### Table of change in volume per atom, density of states near the Fermi level and distance to the site's neighbours for point defects in crystals that contain tin

The table lists the change in volume per atom, density of states near the Fermi level and distance to the site's neighbours of 8 point defects in crystals that contain tin, calculated with PBEsol in CP2K 2026.2.

```
crystal   crystal structure                      defect  change in volume (%)  DOS within 0.4 eV of the Fermi level (states/eV per atom)  mean distance to neighbours (Å)
Sn4As3                 R-3m                     8.33% P                 -0.68                                                      0.352                           2.8313
Ca2GeSn                Amm2                      25% In                 -0.46                                                      0.433                           2.7757
SiSn                    R3m                     6.25% P                 -0.01                                                      0.196                           2.6548
SiGe2Sn                P3m1  As-doped, cell of 36 atoms                  0.20                                                      0.172                           2.6345
Ag3Sn                  Pmmn                    12.5% Sb                  0.30                                                      0.278                           3.0135
CoSn2                I4/mcm                      25% Sb                  0.49                                                      0.630                           3.1824
GeSnPb2                 R3m                    14.3% Sb                  1.77                                                      0.233                           3.0262
Si2Ge3Sn               P3m1  Sb-doped, cell of 24 atoms                  2.42                                                      0.163                           2.6567
```

A higher density of states near the Fermi level is, as a rule, accompanied by a larger distance to the site's neighbours. Compare Ca2GeSn with 25% In and GeSnPb2 with 14.3% Sb: the density of states near the Fermi level is 0.433 states/eV per atom for Ca2GeSn with 25% In and 0.233 states/eV per atom for GeSnPb2 with 14.3% Sb, while the distance to the site's neighbours is 2.7757 Å and 3.0262 Å. So the crystal with the higher density of states near the Fermi level here has the smaller distance to the site's neighbours.